### Calculated distance to the site's neighbours, change in volume per atom and substitution energy of point defects in crystals that contain silicon

For 8 point defects in crystals that contain silicon, the distance to the site's neighbours, change in volume per atom and substitution energy below were calculated with PBEsol in VASP 6.6.1.

<table>
<tr><th>crystal</th><th>crystal structure</th><th>defect</th><th>mean distance to neighbours (Å)</th><th>change in volume (%)</th><th>substitution energy (eV)</th></tr>
<tr><td>Ti4Si3Ge</td><td>Fmmm</td><td>Sb-doped, cell of 32 atoms</td><td>2.84</td><td>2.210</td><td>1.0</td></tr>
<tr><td>ZrHfSi2</td><td>Amm2</td><td>As-doped, cell of 24 atoms</td><td>2.71</td><td>0.478</td><td>0.5</td></tr>
<tr><td>BaSi2</td><td>Pnma</td><td>Ga-doped, cell of 24 atoms</td><td>2.63</td><td>−0.215</td><td>0.5</td></tr>
<tr><td>Mo5SiB2</td><td>I4/mcm</td><td>Ge-doped, cell of 32 atoms</td><td>2.62</td><td>0.515</td><td>0.9</td></tr>
<tr><td>Ni3Si</td><td>Cu3Au type</td><td>Ag-doped, cell of 32 atoms</td><td>2.53</td><td>2.113</td><td>1.7</td></tr>
<tr><td>Si3Ge5</td><td>P-43m</td><td>N-doped, cell of 32 atoms</td><td>2.10</td><td>−3.376</td><td>1.7</td></tr>
<tr><td>Si3GeC4</td><td>P3m1</td><td>N-doped, cell of 32 atoms</td><td>1.93</td><td>−0.463</td><td>−0.3</td></tr>
<tr><td>SiC</td><td>P6_3mc</td><td>P-doped, cell of 48 atoms</td><td>1.83</td><td>−0.455</td><td>2.5</td></tr>
</table>

As a tendency, the distance to the site's neighbours is larger where the change in volume per atom is larger. The tendency does not hold for Ag-doped Ni3Si against As-doped ZrHfSi2. With a change in volume per atom of 2.113 % against 0.478 %, Ag-doped Ni3Si still has a distance to the site's neighbours of 2.53 Å, which is smaller than the 2.71 Å of As-doped ZrHfSi2. The largest distance to the site's neighbours belongs to Sb-doped Ti4Si3Ge, at 2.84 Å, and the smallest distance to the site's neighbours to P-doped SiC, at 1.83 Å. Neutral defects only, with energies for exchange of atoms with the pure elements.